**Computed distance to the site's neighbours, density of states near the Fermi level, substitution energy and change in volume per atom for iron-doped crystals**

Each row of the table belongs to one of 8 iron-doped crystals and gives distance to the site's neighbours, density of states near the Fermi level, substitution energy and change in volume per atom, calculated with PBE in VASP.

| crystal | crystal structure | defect | mean distance to neighbours (Å) | DOS within 0.4 eV of the Fermi level (states/eV per atom) | substitution energy (eV) | change in volume (%) |
|---|---|---|---|---|---|---|
| Ti4AlCdC2 | P-6m2 | Fe-doped, cell of 32 atoms | 2.97 | 0.674 | 1.9 | -0.808 |
| Ta | bcc | Fe-doped, cell of 32 atoms | 2.78 | 1.212 | 0.0 | -1.355 |
| Al2Ir | P4/mmm | Fe-doped, cell of 24 atoms | 2.73 | 0.368 | 0.9 | -0.471 |
| Cu2Sb | P4/nmm | Fe-doped, cell of 24 atoms | 2.71 | 0.381 | 0.3 | -0.215 |
| PtTeSe | P-3m1 | Fe-doped, cell of 24 atoms | 2.56 | 0.447 | 0.8 | -0.995 |
| AlCo | P4/mmm | Fe-doped, −0.5% biaxial strain in the (001) plane, cell of 32 atoms | 2.45 | 0.484 | 1.4 | 0.206 |
| Co3NiSi8 | Pmmm | Fe-doped, cell of 24 atoms | 2.31 | 0.326 | 0.5 | 0.216 |
| ZrTi2N3 | P-3m1 | Fe-doped, cell of 24 atoms | 2.20 | 0.402 | 3.8 | 0.127 |

Crystals with a larger change in volume per atom mostly have a smaller distance to the site's neighbours, though not without exceptions. Against the trend, the distance to the site's neighbours of Fe-doped Al2Ir (2.73 Å) is larger than that of Fe-doped PtTeSe (2.56 Å), even though the change in volume per atom of Fe-doped Al2Ir is larger, -0.471 % against -0.995 %. With 2.97 Å, Fe-doped Ti4AlCdC2 has the largest distance to the site's neighbours in the table, while Fe-doped ZrTi2N3 has the smallest, 2.20 Å. Defect energies are given for neutral defects, with atoms exchanged with the pure elements.